Table of density, formation energy and volume per atom for crystals that contain selenium

This table holds 9 crystals that contain selenium. Each row gives the density, formation energy and volume per atom, calculated with rev-vdW-DF2 in CP2K.

```
crystal      structure  density (g/cm³)  formation energy (eV/atom)  volume per atom (Å³)
Se3S             Im-3m              5.2                      0.1580                  21.5
InSb3Te3Se3        R3m              6.0                     -0.2527                  30.2
MoSnSeS3          P3m1              5.1                     -0.4314                  21.0
InSe              C2/m              5.9                     -0.4898                  27.3
Nb2MoSnSe8        Pmm2              6.1                     -0.5257                  23.3
HfMoTe3Se         P3m1              7.4                     -0.6019                  27.4
MoSe2              R3m              6.7                     -0.6551                  20.9
Zr2HfTaSe8        C2/m              6.6                     -1.2155                  24.5
Lu4Se3S          Pm-3m              9.4                     -1.7067                  21.3
```

- At the top of the formation energy scale stands Se3S, with 0.1580 eV/atom. At the bottom stands Lu4Se3S, with -1.7067 eV/atom.
- As a rule, a higher formation energy comes with a lower density. The rule is a tendency, not a law.
- Zr2HfTaSe8 has a formation energy of -1.2155 eV/atom and a density of 6.6 g/cm³. HfMoTe3Se has a higher formation energy, -0.6019 eV/atom. Its density, 7.4 g/cm³, is nonetheless higher. This pair goes against the trend.